## How films with (001) faces compare: work function and surface energy

This table covers 8 films with (001) faces. Its columns show the work function and surface energy. Each value is the result of a calculation with PBE, done in VASP 6.6.1.

```
crystal       crystal structure    film  work function (eV)  surface energy (J/m²)
FeGe(001)                 P2_13   4.7 Å               4.506                    1.1
CdAg2(001)                 Immm  13.5 Å               4.113                    0.8
PdPtSi2(001)             P2_1/m   6.1 Å               4.600                    1.5
Mn2As(001)               P4/nmm  12.6 Å               3.560                    1.2
Ca2Sn(001)                 Pnma  19.2 Å               3.237                    1.0
CoWP(001)                  Pnma  13.5 Å               4.330                    2.4
Cu(001)                     fcc  16.3 Å               4.513                    1.4
TaW2(001)                  Fmmm  20.4 Å               4.822                    3.2
```

In most cases, the crystal with the larger work function also has the higher surface energy. Cu(001) and CoWP(001) go against the trend. The work function is 4.513 eV for Cu(001) and 4.330 eV for CoWP(001). But the surface energy is 1.4 J/m² for Cu(001) and 2.4 J/m² for CoWP(001), so it is lower for Cu(001). TaW2(001) has the largest work function in the table, at 4.822 eV. Ca2Sn(001) has the smallest, at 3.237 eV.